## Crystals that contain strontium: computed effective hole mass, effective electron mass and minimum direct gap

Below are 9 crystals that contain strontium with their effective hole mass, effective electron mass and minimum direct gap. The values were calculated with r2SCAN, using Quantum ESPRESSO 7.5. The structures used here were relaxed beforehand with PBEsol. The mean atomic mass in the table is not a calculated result. It follows from the formula.

```
crystal               mean atomic mass (u)  hole mass (mₑ)  electron mass (mₑ)  minimum direct gap (eV)
SrClF (P4/nmm)                        47.4             1.6               0.540                    6.558
NaSrP (P-62m)                         47.2             0.4               0.273                    1.762
SrO2 (I4/mmm)                         39.9             2.3               0.590                    3.498
Sr3PCl3 (Pm-3m)                       57.2             0.4               0.434                    1.940
SrF2 (fluorite)                       41.9             2.2               0.520                    7.731
SrCaTi2O6 (P4mm)                      31.9             1.4               0.642                    3.037
Sr2H2BrCl (P4mm)                      48.8             0.8               0.513                    4.376
SrICl (half-Heusler)                  83.3             0.9               0.622                    4.833
Sr2NiPtO6 (P-3m1)                     52.5             2.6               1.229                    1.228
```

- Crystals with a larger effective hole mass mostly have a larger effective electron mass as well, though not without exceptions.
- SrF2 and SrICl go against this. The effective hole mass of SrF2 is larger (2.2 mₑ against 0.9 mₑ), but its effective electron mass is smaller (0.520 mₑ against 0.622 mₑ).
- The 3 crystals that contain oxygen have a mean effective hole mass of 2.1 mₑ. For the others the mean is 1.1 mₑ.

Some of these crystals exist only on paper, and calculations like these do not tell whether all of them can be made.